For 10 films with (100) faces, the mean nearest-neighbour distance and surface energy were computed with SevenNet-l3i5 in SevenNet 0.13.0, and the results appear in the table.

| crystal | crystal structure | film | mean nearest-neighbour distance (Å) | surface energy (J/m²) |
|---|---|---|---|---|
| WMo(100) | Cmmm | 9.4 Å | 2.67 | 4.39 |
| NbCr2WN2(100) | P4/nmm | 6.0 Å | 1.98 | 2.52 |
| Ti2N(100) | rutile | 7.4 Å | 2.05 | 1.92 |
| Ni2SiGe(100) | Pmn2_1 | 5.1 Å | 2.26 | 1.34 |
| LaSi(100) | Cmcm | 6.9 Å | 2.78 | 1.05 |
| SiO2(100) | rutile | 10.5 Å | 1.75 | 1.03 |
| MnGaGe(100) | P4/nmm | 9.9 Å | 2.51 | 0.76 |
| ZrSe2(100) | Pca2_1 | 6.7 Å | 2.58 | 0.66 |
| ZrTiO4(100) | Pmn2_1 | 5.8 Å | 1.86 | 0.29 |
| TiFeSb4(100) | I422 | 13.3 Å | 2.63 | 0.18 |

Among these crystals, WMo(100) had the highest surface energy, at 4.39 J/m², and TiFeSb4(100) the lowest, at 0.18 J/m². The mean nearest-neighbour distances did not follow the surface energies in any evident way. LaSi(100) and SiO2(100) had nearly the same surface energy, 1.05 J/m² and 1.03 J/m², but clearly different mean nearest-neighbour distances: 2.78 Å and 1.75 Å.